# Results for crystals of space group Cm: effective electron mass and minimum direct gap

The table lists the effective electron mass and minimum direct gap of 15 crystals of space group Cm, calculated with PBEsol in SIESTA 5.4.2.

```
crystal     electron mass (mₑ)  minimum direct gap (eV)
Zn3CdO4                    0.1                    0.398
AlIn4P5                    0.1                    1.156
Mg2ZnHgSe4                 0.1                    1.119
Al2GaIn3N6                 0.1                    0.767
ScIn3O6                    0.2                    1.809
Al7GaN8                    0.3                    3.906
ScInO3                     0.3                    2.373
MgZn2Be2O5                 0.3                    2.383
MgZnSi2O6                  0.4                    3.524
Y2SiGeO7                   0.5                    4.355
ScAl2N3                    0.8                    3.050
NbVWO8                     0.8                    1.722
MgZrAl4N6                  0.9                    3.436
MgHfAl4N6                  1.0                    3.764
ScAl7N8                    1.1                    3.978
```

A tendency was seen for the minimum direct gap to be larger in crystals with a larger effective electron mass. The trend was broken by NbVWO8 and Al7GaN8: although the effective electron mass was larger for NbVWO8 (0.8 mₑ) than for Al7GaN8 (0.3 mₑ), the minimum direct gap of NbVWO8 was smaller, at 1.722 eV against 3.906 eV. With 4.355 eV, Y2SiGeO7 showed the largest minimum direct gap of all entries. At the other end, the minimum direct gap of Zn3CdO4 was 0.398 eV. Grouping the crystals showed that the 4 that contain indium had an average minimum direct gap of 1.526 eV, while the remaining ones had an average of 2.876 eV.